### Band gap, mean nearest-neighbour distance and density for a set of crystals of four elements

We calculated the band gap, mean nearest-neighbour distance and density of 8 crystals of four elements with PBE. The calculations used ABINIT. The table gives the results. Unlike the other columns, the mean atomic mass needs no calculation. The formula gives it.

```
crystal              mean atomic mass (u)  band gap (eV)  mean nearest-neighbour distance (Å)  density (g/cm³)
Al3Ga2InSb6 (P31m)                     89            0.2                               2.7046             4.75
CdSnSeS (P4/mmm)                       86            0.0                               2.8570             5.85
Zr3Ti3In2C2 (P-4m2)                    67            0.0                               2.3729             6.42
Zr2Nb2MoC5 (R-3m)                      52            0.0                               2.2590             7.42
Na2TaNbO6 (P4mm)                       42            1.7                               2.0649             5.46
K3Cr2AgO8 (P-3m1)                      33            2.4                               1.9413             3.23
Zr2TiSiO8 (Cmm2)                       32            2.2                               1.9086             4.82
NiH4Cl2O2 (C2/m)                       18            1.2                               1.3780             2.40
```

A trend links the two properties. When the mean nearest-neighbour distance is larger, the band gap is usually smaller. Al3Ga2InSb6 and Zr2Nb2MoC5 go against this trend. The mean nearest-neighbour distance of Al3Ga2InSb6 is larger (2.7046 Å against 2.2590 Å). Yet its band gap is larger: 0.2 eV against 0.0 eV. The 4 crystals that contain oxygen have a mean band gap of 1.9 eV. The others have a mean of 0.1 eV.

Whether every crystal here can be made is not settled by these calculations. Some are hypothetical.